**The shear modulus, minimum optical phonon frequency, density and bulk modulus of crystals of space group Amm2 as calculated**

This table holds calculated shear modulus, minimum optical phonon frequency, density and bulk modulus for 14 crystals of space group Amm2. I ran the calculations in SevenNet at the SevenNet-l3i5 level.

```
crystal     shear modulus (GPa)  min. optical phonon at Γ (cm⁻¹)  density (g/cm³)  bulk modulus (GPa)
TaNb2C3                   140.5                               84              9.5                 302
RuWO5                      66.5                               82              6.4                 177
Cr3Fe3Sn2                  43.9                               48              8.5                 170
MgTiGeO5                   67.0                              109              4.1                 159
HfTi2NbSi8                 70.3                              118              5.4                 149
Co7Ru                      73.6                               90              9.4                 137
TiAl4W                     46.1                              148              6.1                 129
La3AlO6                    48.4                               80              6.0                 125
Y2V2AlSb                   40.5                               76              5.4                  79
Li4Fe3MoP4                 33.2                               78              4.1                  73
Ge7C                       19.2                               49              5.2                  64
Al4SbAs3                   28.4                               65              3.7                  60
Mg14SiPb                    9.1                               37              2.6                  37
KNa2Se3                     8.9                               37              3.0                  21
```

In this table the highest density belongs to TaNb2C3, with 9.5 g/cm³, and the lowest density to Mg14SiPb, with 2.6 g/cm³. I find that a higher density usually goes with a higher bulk modulus here.

One deviation concerns La3AlO6 and MgTiGeO5: with 6.0 g/cm³ against 4.1 g/cm³, La3AlO6 has the higher density, yet its bulk modulus, 125 GPa, is lower than the 159 GPa of MgTiGeO5. The same break occurs between Co7Ru and RuWO5, too. In my data Co7Ru has a density of 9.4 g/cm³ and RuWO5 one of 6.4 g/cm³, so the density of Co7Ru is higher. Even so, the bulk modulus of Co7Ru comes out at 137 GPa, which is lower than the 177 GPa of RuWO5. The crystals TaNb2C3 and Co7Ru have nearly the same density (9.5 g/cm³ and 9.4 g/cm³), but their bulk modulus differs clearly: 302 GPa against 137 GPa.